Below, 9 point defects in crystals that contain cobalt with their substitution energy, change in volume per atom and distance to the site's neighbours, each value calculated at the LDA level in the unnamed plane-wave code.

```
crystal,crystal structure,defect,substitution energy (eV),change in volume (%),mean distance to neighbours (Å)
CoSi2,fluorite,"Sn-doped, cell of 24 atoms",1.8,3.28,2.4022
TiCoNiSi6,I4mm,"Cu-doped, cell of 36 atoms",1.6,0.49,2.3564
CaCo2O4,Cmcm,"H-doped, cell of 42 atoms",2.7,0.03,2.0216
Cr3Co3Ir2,P-6m2,"Mo-doped, cell of 24 atoms",0.3,2.18,2.5586
CoNi3Si8,P4/mmm,"Mn-doped, cell of 48 atoms",-0.2,-0.19,2.2790
Al2CoCu,Cmmm,"Au-doped, cell of 36 atoms",0.1,1.68,2.5124
CoPdIr2Si8,Cmmm,"Fe-doped, cell of 24 atoms",0.4,-2.50,2.3021
KCoO2,P4/nmm,"Mn-doped, cell of 32 atoms",-1.6,0.31,1.7071
Co3Pd,Pmm2,"Ag-doped, cell of 32 atoms",1.0,0.45,2.5513
```

The largest change in volume per atom in the table belongs to Sn-doped CoSi2 (3.28 %), the smallest to Fe-doped CoPdIr2Si8 (-2.50 %). As a rule, distance to the site's neighbours and change in volume per atom go up together here: a larger distance to the site's neighbours mostly comes with a larger change in volume per atom. Fe-doped CoPdIr2Si8 and Mn-doped KCoO2 do not fit the tendency. The distance to the site's neighbours of Fe-doped CoPdIr2Si8 is larger (2.3021 Å against 1.7071 Å), while its change in volume per atom is smaller (-2.50 % against 0.31 %). All defects are neutral. Energies refer to atoms exchanged with the pure elements.